Here are calculated values for 16 crystals of two elements, covering volume per atom and density, obtained with LDA using CP2K. The mean atomic mass is included for reference and follows from the formula, not from any calculation.

| crystal | mean atomic mass (u) | volume per atom (Å³) | density (g/cm³) |
|---|---|---|---|
| AgSb (Cmcm) | 114.81 | 21.65 | 8.81 |
| Bi2Te3 (C2/c) | 160.15 | 33.14 | 8.03 |
| MnTe (NiAs type) | 91.27 | 21.52 | 7.04 |
| GaSb11 (Cm) | 117.42 | 28.45 | 6.85 |
| GeTe2 (CdI2 type) | 109.28 | 26.69 | 6.80 |
| CuSe (Pmmn) | 71.26 | 17.44 | 6.78 |
| CdSe (Cmcm) | 95.69 | 23.74 | 6.69 |
| SnTe (R3m) | 123.16 | 30.61 | 6.68 |
| GeO2 (fluorite) | 34.88 | 8.84 | 6.55 |
| SnSe2 (Fdd2) | 92.22 | 28.64 | 5.35 |
| GaAs (R-3m) | 72.32 | 22.49 | 5.34 |
| GaGe (zinc blende) | 71.18 | 22.36 | 5.29 |
| Si5Sn3 (Cmm2) | 62.07 | 24.02 | 4.29 |
| MgBr2 (CdI2 type) | 61.37 | 25.03 | 4.07 |
| Al2O3 (C2/m) | 20.39 | 9.12 | 3.71 |
| MgS (NiAs type) | 28.18 | 17.35 | 2.70 |

There is a general tendency for the mean atomic mass to be higher where the density is higher, with some exceptions. One pair that goes against the trend is MnTe and SnTe. The density is 7.04 g/cm³ for MnTe and 6.68 g/cm³ for SnTe, while the mean atomic mass is 91.27 u and 123.16 u, so the mean atomic mass of MnTe is lower despite its higher density. Even with heavier atoms, SnTe is less dense than MnTe, because the atoms in SnTe take up more room (30.61 Å³ per atom against 21.52 Å³). Density is mean atomic mass divided by volume per atom, so the volume difference is what decides it. Despite a very similar density, 6.68 g/cm³ and 6.55 g/cm³, the mean atomic mass of SnTe (123.16 u) is clearly different from that of GeO2 (34.88 u). Taking only the 4 crystals that contain tellurium, the average density is 7.14 g/cm³, compared with 5.54 g/cm³ for those that do not.